# Minimum direct gap, mean nearest-neighbour distance and effective electron mass of crystals of space group Cmc2_1

For 7 crystals of space group Cmc2_1, the minimum direct gap, mean nearest-neighbour distance and effective electron mass were calculated with PBEsol using VASP 6.6.1. The values are given below.

```
crystal,minimum direct gap (eV),mean nearest-neighbour distance (Å),electron mass (mₑ)
Si2N2O,4.942,1.6706,0.46
Si2P2O,1.485,1.8888,0.42
Si2As2O,1.206,1.9440,0.38
Sc2HfO5,4.672,2.0280,1.72
Ag2GeS3,0.595,2.3026,0.11
Ag5BiS4,0.489,2.4880,0.18
BaCa2As2,0.855,3.0004,0.34
```

The smallest effective electron mass is obtained for Ag2GeS3 (0.11 mₑ) and the largest effective electron mass for Sc2HfO5 (1.72 mₑ). A larger minimum direct gap mostly goes together with a larger effective electron mass in this table.

Exceptions exist, such as Si2N2O compared with Sc2HfO5. The minimum direct gap of Si2N2O (4.942 eV) is larger than that of Sc2HfO5 (4.672 eV), but its effective electron mass (0.46 mₑ) is smaller than 1.72 mₑ. A steady decrease in effective electron mass is seen when one element is replaced by the next one down its group: Si2N2O 0.46 mₑ, Si2P2O 0.42 mₑ, Si2As2O 0.38 mₑ. Averaged over the 4 crystals that contain oxygen, the effective electron mass comes to 0.74 mₑ, while the other crystals give a mean of 0.21 mₑ.